The table lists the minimum direct gap, ionisation energy and electron affinity of 13 films that contain aluminium, calculated with HSEsol in the unnamed plane-wave code. Structural relaxation was carried out beforehand with PBE.

```
crystal,crystal structure,film,minimum direct gap (eV),ionisation energy (eV),electron affinity (eV)
AlGa2In2As5(11-20),R3m,6.3 Å,1.194,5.478,4.530
AlIn4Sb3As2(11-20),R3m,9.0 Å,1.264,5.143,3.878
Sc3AlN4(010),C2/m,4.7 Å,1.281,4.033,2.752
Al2Ga2InSb5(11-20),R3m,8.9 Å,1.530,5.085,3.843
AlInCu2O4(11-20),P-3m1,6.2 Å,1.690,5.557,3.878
Al9SbAs2N6(100),–,"10 Å, Sb at the surface",2.025,5.645,3.651
ScAlIn2N4(010),Cm,8.6 Å,2.036,5.468,3.441
AlInO3(11-20),R3m,6.6 Å,3.002,7.569,4.568
ZnAlInO4(11-20),R3m,8.2 Å,3.128,7.095,3.992
KAlBrF3(100),–,"7 Å, Br at the surface",5.690,7.878,2.189
KAlClF3(100),–,"7 Å, Cl at the surface",6.533,8.790,2.257
KAlHF3(100),–,"7 Å, H at the surface",7.339,8.127,1.169
KAlF4(100),–,"7 Å, F at the surface",8.507,10.742,2.235
```

- Of the crystals in the table, KAlF4(100) has the largest minimum direct gap (8.507 eV) and AlGa2In2As5(11-20) the smallest minimum direct gap (1.194 eV).
- Crystals with a higher ionisation energy tend to have a larger minimum direct gap, although not without exception.
- Compared with Al2Ga2InSb5(11-20), AlGa2In2As5(11-20) has a higher ionisation energy (5.478 eV against 5.085 eV) and nevertheless a smaller minimum direct gap (1.194 eV against 1.530 eV).
- A mean minimum direct gap of 7.017 eV is found for the 4 crystals that contain potassium, and one of 1.906 eV for the rest.